Calculated outward shift of the neighbours and maximum shift of a host atom of point defects in crystals that contain aluminium

For 9 point defects in crystals that contain aluminium, the outward shift of the neighbours and maximum shift of a host atom listed here were calculated with SevenNet-0, using SevenNet 0.13.0.

```
crystal       crystal structure                                                                  defect  mean outward shift of neighbours (Å)  max. shift of a host atom (Å)
AlN                           –                               N-on-Al antisite, sheet, cell of 32 atoms                                 -0.20                           0.20
AlAs                       Pa-3                                     As-on-Al antisite, cell of 32 atoms                                  0.04                           0.19
YAl2Ge2                   P-3m1                                            Al vacancy, cell of 29 atoms                                  0.03                           0.23
Y2ScAlN4                   P2/m                               Y vacancy (site 1 of 2), cell of 31 atoms                                  0.09                           0.15
Al2In4Sb3As3               P3m1                       Sb-on-In antisite (site 1 of 4), cell of 36 atoms                                  0.09                           0.09
Al3GaO6                      Cm                              Al vacancy (site 2 of 3), cell of 29 atoms                                  0.18                           0.21
LiAlO2                     R-3m  O vacancy, −0.75% biaxial strain in the (0001) plane, cell of 27 atoms                                 -0.03                           0.11
TiTa3Al2C2                 P3m1                       Al-on-Ta antisite (site 1 of 3), cell of 32 atoms                                  0.00                           0.05
AlPd                  CsCl type                                     Pd-on-Al antisite, cell of 32 atoms                                  0.13                           0.13
```

In this table the maximum shift of a host atom and the outward shift of the neighbours show no clear relation.